Gap between filled and empty levels and maximum atomic spin moment for point defects in crystals that contain oxygen

Each of the 19 point defects in crystals that contain oxygen below appears with its gap between filled and empty levels and maximum atomic spin moment, computed with HSE06 in the unnamed code. The crystal structures were relaxed with PBEsol before these calculations.

| crystal | crystal structure | defect | gap between filled and empty levels (eV) | max. spin moment of an atom (μB) |
|---|---|---|---|---|
| LiTa2AgO6 | R3 | Ta vacancy (site 2 of 2), cell of 39 atoms | 0.000 | 0.580 |
| TiSi2O6 | C222 | 16.7% N | 2.142 | 0.534 |
| BiFeO3 | R3c | Cl-doped, cell of 30 atoms | 0.534 | 4.054 |
| Li2TaNbO6 | R3 | Ti-doped, cell of 40 atoms | 0.000 | 0.126 |
| Nb2O5 | – | Nb vacancy (5-fold site), sheet, cell of 27 atoms | 0.722 | 0.688 |
| GaCuW2O8 | P2 | F-doped, cell of 24 atoms | 1.244 | 0.376 |
| ZrHfO4 | P-42_1m | Zr vacancy, cell of 23 atoms | 0.404 | 1.072 |
| ZrO2 | P2_1/c | Rh-doped, cell of 24 atoms | 1.929 | 0.601 |
| ScTaO4 | P2/c | C-doped, cell of 24 atoms | 2.313 | 1.073 |
| BaSrTi2O6 | R3m | Fe-doped, cell of 40 atoms | 0.000 | 3.561 |
| YBi2BrO4 | P4/mmm | S-doped, cell of 32 atoms | 0.000 | 0.601 |
| HfSiO4 | I4_1/amd | K-doped, cell of 48 atoms | 0.000 | 0.249 |
| AlPO4 | I-4 | Cu interstitial, −1.5% biaxial strain in the (001) plane, cell of 49 atoms | 1.135 | 0.217 |
| V2Mn2O7 | C2/m | Ru-doped, cell of 33 atoms | 0.421 | 3.959 |
| Lu2O3 | Ia-3 | Lu vacancy (site 2 of 2), cell of 39 atoms | 0.118 | 0.358 |
| ZnCr2Se2O2 | Cm | Se vacancy (site 1 of 3), cell of 27 atoms | 1.282 | 3.058 |
| TaSbO5 | Pm | N-doped, cell of 28 atoms | 2.953 | 0.731 |
| ScFeBi2O6 | R3 | Sn-doped, cell of 40 atoms | 0.000 | 3.824 |
| Ba2LaNbO6 | I4/m | La vacancy, cell of 39 atoms | 0.406 | 0.564 |

In this set of crystals, the gap between filled and empty levels does not follow the maximum atomic spin moment in any clear way. With almost equal maximum atomic spin moment, 1.072 μB for the Zr vacancy in ZrHfO4 and 1.073 μB for C-doped ScTaO4, the two differ clearly in gap between filled and empty levels: 0.404 eV against 2.313 eV.